Films with (010) faces that contain silicon, computed density of states near the Fermi level and work function

Below are density of states near the Fermi level and work function of 8 films with (010) faces that contain silicon. The values come from LDA calculations run in SIESTA. Geometry came from a prior PBE relaxation.

```
crystal,crystal structure,film,DOS within 0.2 eV of the Fermi level (states/eV per atom),work function (eV)
PdPtSi2(010),–,"7 Å, Pd at the surface",0.4,4.90
TiPtSi2(010),Pmc2_1,14.0 Å,0.6,4.79
WSiGe(010),–,"8 Å, Ge at the surface",0.6,4.51
HfTiSi4(010),Amm2,5.4 Å,0.8,4.46
TiTaSi4(010),P2_1/m,3.6 Å,0.6,4.43
CoCuSi2(010),Pmc2_1,5.8 Å,0.6,4.13
HfTiSi2(010),Pmc2_1,10.3 Å,0.7,3.87
TiWSi2(010),P-6m2,5.9 Å,0.9,3.77
```

Of all entries, PdPtSi2(010) shows the largest work function (4.90 eV) and TiWSi2(010) the smallest (3.77 eV). Crystals with a larger work function mostly have a lower density of states near the Fermi level. HfTiSi4(010) and CoCuSi2(010) go against this tendency. HfTiSi4(010) has the larger work function (4.46 eV against 4.13 eV), yet its density of states near the Fermi level is higher: 0.8 states/eV per atom against 0.6 states/eV per atom.